### Worked example: formation energy, volume per atom and density for crystals of space group C2/m that contain gallium

The formation energy, volume per atom and density of 7 crystals of space group C2/m that contain gallium are given below. These values come from calculations with SevenNet-l3i5 in SevenNet 0.13.0. The calculations do not produce the mean atomic mass. That value is fixed by the composition of each crystal.

```
crystal       formation energy (eV/atom)  volume per atom (Å³)  density (g/cm³)  mean atomic mass (u)
Ti4TaAlGa4                        −0.431                15.983             7.05                  67.8
Sc3GaIn2N6                        −0.846                11.767             6.09                  43.2
Al2Ga                              0.020                17.210             3.98                  41.2
AlGaAg2O4                         −1.501                11.284             6.92                  47.1
SrAl2Ga2                          −0.346                22.057             4.23                  56.2
GaInS3                            −0.481                22.181             4.20                  56.1
Zn2Al2GaInO8                      −2.095                10.878             5.42                  35.5
```

The highest formation energy in the table belongs to Al2Ga, at 0.020 eV/atom. The lowest belongs to Zn2Al2GaInO8, at −2.095 eV/atom. A tendency appears when we sort by the formation energy. As the formation energy becomes higher, the volume per atom mostly becomes larger. An example against the trend is Al2Ga compared with GaInS3. With 0.020 eV/atom against −0.481 eV/atom, Al2Ga has the higher formation energy. Its volume per atom, however, is smaller: 17.210 Å³ against 22.181 Å³.